For 6 crystals that contain zirconium, mean nearest-neighbour distance and Debye temperature were calculated with PBEsol in Quantum ESPRESSO. The table sums up what came out.

\begin{tabular}{lrr}
\hline
crystal & mean nearest-neighbour distance (Å) & elastic Debye temperature (K) \\
\hline
ZrSiC2 (P6\_3mc) & 1.950 & 448.60 \\
ZrAl (P4/mmm) & 2.966 & 419.24 \\
ZrSiO4 (Cmmm) & 1.852 & 771.92 \\
Zr3NbC4 (Pm-3m) & 2.304 & 736.34 \\
ZrAlAu (half-Heusler) & 2.706 & 316.03 \\
ZrCdO3 (cubic perovskite) & 2.214 & 445.33 \\
\hline
\end{tabular}

Sorting by mean nearest-neighbour distance mostly sorts by Debye temperature in reverse: crystals with a larger mean nearest-neighbour distance generally show a lower Debye temperature. The trend breaks for ZrAl and ZrAlAu. With 2.966 Å against 2.706 Å, the mean nearest-neighbour distance of ZrAl is larger, while its Debye temperature of 419.24 K is higher than the 316.03 K of ZrAlAu. ZrSiO4 comes out on top for Debye temperature with 771.92 K, while ZrAlAu sits at the bottom with 316.03 K.